The table below lists the elastic constant C44 and formation energy of 15 crystals of space group P3m1, calculated with PBE in VASP 6.6.1.

```json
[
  {"crystal": "Cd3SeS2", "C44 (GPa)": 14.0, "formation energy (eV/atom)": -0.623},
  {"crystal": "Hg3TeSeS", "C44 (GPa)": 11.7, "formation energy (eV/atom)": -0.138},
  {"crystal": "ZnCd2TeSe2", "C44 (GPa)": 14.6, "formation energy (eV/atom)": -0.576},
  {"crystal": "MgZn2CdTe4", "C44 (GPa)": 12.9, "formation energy (eV/atom)": -0.544},
  {"crystal": "AlRh", "C44 (GPa)": 33.5, "formation energy (eV/atom)": -0.377},
  {"crystal": "YAlIn2N4", "C44 (GPa)": 31.6, "formation energy (eV/atom)": -0.568},
  {"crystal": "Zn3CdTe4", "C44 (GPa)": 15.8, "formation energy (eV/atom)": -0.442},
  {"crystal": "In4SbP3", "C44 (GPa)": 21.1, "formation energy (eV/atom)": -0.156},
  {"crystal": "In2SbP", "C44 (GPa)": 18.8, "formation energy (eV/atom)": -0.111},
  {"crystal": "TaNbGe", "C44 (GPa)": 72.2, "formation energy (eV/atom)": 0.039},
  {"crystal": "AlMoN2", "C44 (GPa)": 62.9, "formation energy (eV/atom)": -0.630},
  {"crystal": "Li3LaBiP", "C44 (GPa)": 27.1, "formation energy (eV/atom)": -0.850},
  {"crystal": "GaInSb2", "C44 (GPa)": 18.6, "formation energy (eV/atom)": -0.108},
  {"crystal": "Nb2CO", "C44 (GPa)": 48.9, "formation energy (eV/atom)": -0.854},
  {"crystal": "ZnCd3SeS3", "C44 (GPa)": 16.1, "formation energy (eV/atom)": -0.630}
]
```

No clear trend links the formation energy to the elastic constant C44 in these results. At the top of the range for elastic constant C44 is TaNbGe, with 72.2 GPa. At the bottom is Hg3TeSeS, with 11.7 GPa.